Shear modulus, transverse speed of sound and density of crystals of space group P4/mmm that contain selenium

Below you'll find 15 crystals of space group P4/mmm that contain selenium with their shear modulus, transverse speed of sound and density. These are calculated values. The method was LDA, run in CP2K.

```
crystal      shear modulus (GPa)  transverse speed of sound (km/s)  density (g/cm³)
Ca2TeSe                       33                              2.76             4.32
Ge2SeS                        54                              3.18             5.37
GeSnSe2                       43                              2.63             6.18
Ge2TeSe                       50                              2.82             6.26
Ge2Sn2TeSe3                   38                              2.45             6.30
GeSnTeSe                      38                              2.43             6.42
GaInSe2                       26                              2.01             6.48
Zn2Sn2TeSe3                   32                              2.19             6.63
ZnSnTeSe                      28                              2.05             6.73
Cd2Sn2TeSe3                   31                              2.10             6.90
CdSnTeSe                      28                              2.00             6.97
MgHgTeSe                      30                              2.01             7.42
SnPb3Te3Se                    32                              1.96             8.20
HgGeTeSe                      29                              1.87             8.25
CdHgTeSe                      28                              1.79             8.81
```

CdHgTeSe has the highest density in the table, at 8.81 g/cm³. Ca2TeSe has the lowest, at 4.32 g/cm³. Transverse speed of sound and density mostly move in opposite directions. Where the transverse speed of sound is higher, the density is usually lower. Cd2Sn2TeSe3 and GaInSe2 go against this. Cd2Sn2TeSe3 has the higher transverse speed of sound, 2.10 km/s against 2.01 km/s. Yet its density is higher, 6.90 g/cm³ against 6.48 g/cm³. For the 3 crystals that contain mercury, I get a mean density of 8.16 g/cm³. The remaining ones give 6.40 g/cm³.

With LDA, volumes usually come out slightly too small. The densities come out slightly too high as a result.